**Table of crystals that contain selenium: effective electron mass, density and band gap**

Below, the effective electron mass, density and band gap of 7 crystals that contain selenium are shown. These values were obtained from PBEsol calculations in VASP.

```
crystal	electron mass (mₑ)	density (g/cm³)	band gap (eV)
Na5AlSe2S2 (P2_1)	0.2	2.6	2.3
Mg4Ta2Se9 (P-3c1)	0.3	5.7	0.4
Cs2SeCl6 (Fm-3m)	0.6	3.4	2.6
Sn2SeS3 (Ima2)	0.4	4.8	0.7
Lu2CdSe4 (spinel)	0.1	6.9	0.6
Mg4Cd4Te5Se3 (Pm)	0.1	4.7	1.1
K5AgSe3 (P-62m)	0.3	2.8	1.0
```

- The band gap and the density tend to move in opposite directions. A larger band gap is mostly found with a lower density.
- Cs2SeCl6 is an exception. Its band gap is larger than that of Na5AlSe2S2 (2.6 eV against 2.3 eV). Yet its density, 3.4 g/cm³, is higher than that of Na5AlSe2S2, 2.6 g/cm³.
- The band gap ranges from 0.4 eV for Mg4Ta2Se9 to 2.6 eV for Cs2SeCl6.

It is known that PBEsol usually gives band gaps smaller than those measured.